## Results for crystals of four elements, maximum atomic spin moments

Below are the maximum atomic spin moments for 8 crystals of four elements, calculated with PBE as implemented in SIESTA 5.4.2. The geometries used here come from an earlier relaxation with PBEsol. The mean atomic mass column comes straight from the chemical formula rather than from the calculations.

| crystal | structure | max. spin moment of an atom (μB) | mean atomic mass (u) |
|---|---|---|---|
| Fe2CoNiB4 | Pmm2 | 0.8 | 34.1 |
| Rb2KFeF6 | Fm-3m | 4.2 | 38.0 |
| Ba2YRuO6 | Fm-3m | 1.9 | 56.1 |
| ZrHf2V2S10 | R3m | 1.8 | 58.0 |
| Mn3In2Co3N2 | Pmmm | 1.9 | 59.9 |
| Fe3CoNiPd | Amm2 | 2.8 | 65.3 |
| MnFeW2Si4 | Pmm2 | 1.4 | 73.9 |
| Fe3CoNi5Pt3 | Pmm2 | 3.0 | 92.1 |

The maximum atomic spin moment does not follow the mean atomic mass in any clear way in this set. Rb2KFeF6 has the largest maximum atomic spin moment in the table at 4.2 μB, while Fe2CoNiB4 has the smallest at 0.8 μB.